# Calculated effective hole mass, volume per atom and density of crystals that contain silicon

The effective hole mass, volume per atom and density shown below were not measured but calculated, with r2SCAN in VASP 6.6.1, for 6 crystals that contain silicon.

| crystal | hole mass (mₑ) | volume per atom (Å³) | density (g/cm³) |
|---|---|---|---|
| SiGe3O8 (P2/m) | 1.3 | 8.9 | 5.782 |
| HfSi2GeO8 (C2/m) | 1.5 | 9.3 | 6.486 |
| HfSi2GeO8 (Immm) | 1.5 | 9.4 | 6.438 |
| Si4GeSn2PbO16 (Cm) | 1.6 | 9.7 | 6.286 |
| HfSiO4 (I4_1md) | 1.7 | 10.1 | 7.403 |
| ZrSi3GeSnN8 (R3m) | 0.5 | 10.3 | 5.513 |

Reading down the column, we find that the density is highest for HfSiO4, at 7.403 g/cm³, and lowest for ZrSi3GeSnN8, at 5.513 g/cm³. The effective hole mass and the density generally go up together here: where the effective hole mass is larger, the density is usually higher too. Not every pair follows the trend, however. Si4GeSn2PbO16 has a larger effective hole mass than HfSi2GeO8 (C2/m), with 1.6 mₑ compared with 1.5 mₑ, but its density of 6.286 g/cm³ is lower than the 6.486 g/cm³ of HfSi2GeO8 (C2/m). If we separate the crystals that contain hafnium from the others, we find a mean density of 6.776 g/cm³ for these 3 and 5.860 g/cm³ for the remaining ones.

It is worth remembering that such calculations say nothing about whether each of these crystals can be produced, and a few of them exist only on paper.